# Maximum zone-centre phonon frequency without LO shift, mean nearest-neighbour distance and electron–phonon coupling constant: results for crystals that contain barium

For 8 crystals that contain barium, maximum zone-centre phonon frequency without LO shift, mean nearest-neighbour distance and electron–phonon coupling constant were calculated with PBEsol using the unnamed plane-wave code. The results are listed below.

| crystal | structure | max. phonon at Γ, no LO shift (cm⁻¹) | mean nearest-neighbour distance (Å) | electron–phonon coupling λ |
|---|---|---|---|---|
| BaSi2 | CdI2 type | 417.7 | 2.696 | 0.404 |
| BaMgGa | P4/nmm | 225.8 | 3.072 | 0.689 |
| BaAl2AuGe | I4mm | 281.4 | 2.733 | 0.342 |
| BaMg4 | I4/mmm | 229.7 | 3.165 | 0.531 |
| BaNaTa2O6 | P4/mmm | 776.1 | 2.171 | 0.183 |
| BaMgGa3 | I-4m2 | 233.8 | 2.812 | 0.444 |
| BaRu2As2 | I4/mmm | 282.8 | 2.613 | 0.209 |
| Ba2TiTaO6 | Fm-3m | 743.3 | 2.179 | 0.161 |

Of all entries, BaMgGa shows the largest electron–phonon coupling constant and Ba2TiTaO6 the smallest: 0.689 against 0.161. The table shows a tendency for mean nearest-neighbour distance to be larger where electron–phonon coupling constant is larger. Compare BaSi2 and BaAl2AuGe: BaSi2 has the larger electron–phonon coupling constant (0.404, 0.342), yet its mean nearest-neighbour distance of 2.696 Å is smaller than that of BaAl2AuGe, 2.733 Å. Mean electron–phonon coupling constant is 0.555 for the 3 crystals that contain magnesium and 0.260 for the rest.